Computed formation energy, elastic constant C11, elastic constant C12 and elastic constant C44 for crystals with the rock-salt structure that contain tellurium

Listed below are 7 crystals with the rock-salt structure that contain tellurium together with their formation energy, elastic constant C11, elastic constant C12 and elastic constant C44. These values were obtained from calculations with r2SCAN performed in VASP.

| crystal | formation energy (eV/atom) | C11 (GPa) | C12 (GPa) | C44 (GPa) |
|---|---|---|---|---|
| BaTe | -2.1212 | 73 | 9.07 | 12.1 |
| EuTe | -1.9851 | 95 | 6.33 | 15.7 |
| CdTe | -0.3942 | 92 | 35.19 | 19.2 |
| SrTe | -2.0418 | 82 | 11.19 | 16.3 |
| HgTe | -0.0496 | 81 | 40.00 | 16.1 |
| MgTe | -0.9830 | 96 | 27.94 | 34.5 |
| YTe | -1.5335 | 166 | 16.91 | 10.4 |

- The formation energy was highest for HgTe, at -0.0496 eV/atom, and lowest for BaTe, at -2.1212 eV/atom.
- The formation energy and the elastic constant C12 tended to rise together: where the formation energy was higher, the elastic constant C12 was usually higher as well.
- This did not hold for EuTe and BaTe. The formation energy of EuTe, -1.9851 eV/atom, exceeded that of BaTe, -2.1212 eV/atom, but the elastic constant C12 of EuTe was lower, at 6.33 GPa against 9.07 GPa.